Results for point defects in crystals that contain mercury: distance to the site's neighbours and change in volume per atom

The distance to the site's neighbours and change in volume per atom of 11 point defects in crystals that contain mercury were computed with r2SCAN. VASP was used for all runs, and the table shows the results.

| crystal | crystal structure | defect | mean distance to neighbours (Å) | change in volume (%) |
|---|---|---|---|---|
| Zn2BeHg3S6 | Cm | 16.7% I | 2.999 | 9.824 |
| Hg2SeS | P3m1 | Br-doped, cell of 36 atoms | 2.995 | 1.486 |
| HgCdSe2 | Pmn2_1 | 12.5% Bi | 2.833 | 2.736 |
| Hg3Te2S | P3m1 | Cd-doped, cell of 24 atoms | 2.808 | −0.058 |
| Mg2Zn2Hg3Te7 | Cm | 14.3% Sb | 2.752 | −0.423 |
| Cd2Hg3Te3Se2 | Cm | Sb-doped, cell of 30 atoms | 2.744 | 0.848 |
| Hg8Te7Se | Pmm2 | 6.25% Al | 2.672 | −0.074 |
| Hg3S2Cl2 | I2_13 | Se-doped, cell of 28 atoms | 2.535 | 0.589 |
| Cd5HgTe3S3 | P3m1 | P-doped, cell of 36 atoms | 2.490 | −2.105 |
| Cd3Hg2Te3Se2 | R3m | 11.1% P | 2.488 | −2.545 |
| ZnHgTeS | Pmm2 | As-doped, cell of 32 atoms | 2.484 | −1.721 |

In general, a larger change in volume per atom goes with a larger distance to the site's neighbours. Compare Se-doped Hg3S2Cl2 with Mg2Zn2Hg3Te7 with 14.3% Sb. The change in volume per atom is 0.589 % for Se-doped Hg3S2Cl2 and −0.423 % for Mg2Zn2Hg3Te7 with 14.3% Sb. The distance to the site's neighbours is 2.535 Å for Se-doped Hg3S2Cl2 and 2.752 Å for Mg2Zn2Hg3Te7 with 14.3% Sb, so it is smaller for the crystal with the larger change in volume per atom. Sb-doped Cd2Hg3Te3Se2 and Cd-doped Hg3Te2S form one more exception. The change in volume per atom is larger for Sb-doped Cd2Hg3Te3Se2 (0.848 %) than for Cd-doped Hg3Te2S (−0.058 %). The distance to the site's neighbours, however, is smaller for Sb-doped Cd2Hg3Te3Se2. It is 2.744 Å, compared with 2.808 Å for Cd-doped Hg3Te2S. The 7 crystals that contain tellurium have a mean distance to the site's neighbours of 2.634 Å. The others have a mean of 2.841 Å. The distance to the site's neighbours ranges from 2.484 Å for As-doped ZnHgTeS to 2.999 Å for Zn2BeHg3S6 with 16.7% I.